Computed lattice parameter a and density for a set of crystals with the half-Heusler structure that contain fluorine

The table lists the lattice parameter a and density of 10 crystals with the half-Heusler structure that contain fluorine, calculated with PET-OMat-S in UPET 0.3.1. No calculation lies behind the mean atomic mass. The formula fixes it.

```
crystal,a (Å),mean atomic mass (u),density (g/cm³)
ZnHF,4.9747,28.46,4.607
ZrNF,5.2062,41.41,5.847
CdHF,5.3827,44.14,5.640
CuClF,5.5894,39.33,4.488
MnClF,5.8620,36.46,3.607
SrHF,5.8641,35.88,3.545
PbHF,5.9056,75.74,7.327
SnAsF,6.2175,70.88,5.876
BaHF,6.3048,52.45,4.170
PbClF,6.6103,87.22,6.017
```

Of all entries, PbClF has the largest lattice parameter a, at 6.6103 Å, and ZnHF the smallest, at 4.9747 Å. Lattice parameter a and mean atomic mass tend to rise together in this table. SrHF goes against this: its lattice parameter a is larger than that of ZrNF (5.8641 Å against 5.2062 Å), yet its mean atomic mass is lower (35.88 u against 41.41 u). MnClF has a larger lattice parameter a than CdHF (5.8620 Å against 5.3827 Å), yet a lower mean atomic mass (36.46 u against 44.14 u). This pair is a further exception.